## Calculated volume per atom and density for crystals that contain molybdenum

The table lists 11 crystals that contain molybdenum with their volume per atom and density. All values were calculated with PBE in VASP 6.6.1.

```
crystal   structure  volume per atom (Å³)  density (g/cm³)
HfTiTaMo         P1                  18.0            11.61
MoBi2        P6/mmm                  25.4            11.18
CdMo      CsCl type                  17.8             9.72
Cd3Mo      P6_3/mmc                  19.4             9.27
Cu3Mo         P-6m2                  13.2             9.03
MoH2         P6/mmm                   6.9             7.87
BeMo3Ge       Pm-3m                  19.2             6.39
MoSiP3         P3m1                  19.2             3.76
MoH8         P6/mmm                   6.0             3.17
MoSi6         Fm-3m                  20.9             3.01
Na3CoMo       Pm-3m                  37.8             1.97
```

The volume per atom says little about the density here. The two do not follow each other in any clear way. A useful rule: density equals mean atomic mass over volume per atom. In u and Å³, the factor 1.6605 converts the result to g/cm³.

The largest volume per atom belongs to Na3CoMo, with 37.8 Å³. The smallest volume per atom belongs to MoH8, with 6.0 Å³. Cd3Mo has a volume per atom of 19.4 Å³, and MoSiP3 one of 19.2 Å³. That is nearly the same. Yet the density is 9.27 g/cm³ for Cd3Mo and 3.76 g/cm³ for MoSiP3.